Computed densities across crystals of space group P3m1

So far, 12 crystals of space group P3m1 have been calculated with SevenNet-0+D3(BJ) in SevenNet, and their densities are listed in the table. The column of mean atomic masses follows from each formula and needs no calculation.

```
crystal    mean atomic mass (u)  density (g/cm³)
GaAlN2                     31.2            4.734
AlIn2N3                    49.8            5.965
Sn2SeS3                    68.8            5.034
GaAlAs2                    61.6            4.473
Ga7InTe8                  101.5            5.517
SnSeS                      76.6            5.473
GaAlP2                     39.7            3.260
CaInAs                     76.6            4.814
HgCdTe2                   142.1            6.729
GaAlSb2                    85.1            4.862
W4SeS7                     86.6            8.116
MgZnCdTe3                  97.5            5.081
```

The highest density in the table belongs to W4SeS7, at 8.116 g/cm³, and the lowest to GaAlP2, at 3.260 g/cm³. Looking across the table, density and mean atomic mass tend to rise together, although the trend is not strict.

For AlIn2N3 and GaAlSb2, things go the other way: AlIn2N3 leads in density with 5.965 g/cm³ against 4.862 g/cm³, but its mean atomic mass is lower, at 49.8 u compared with 85.1 u. The lower density of GaAlSb2 compared with AlIn2N3 comes from the volume per atom, 29.05 Å³ against 13.86 Å³. That outweighs the heavier atoms of GaAlSb2, since density is mean atomic mass divided by volume per atom. Averaged over the 5 crystals that contain gallium, the density is 4.569 g/cm³, compared with 5.887 g/cm³ for all others.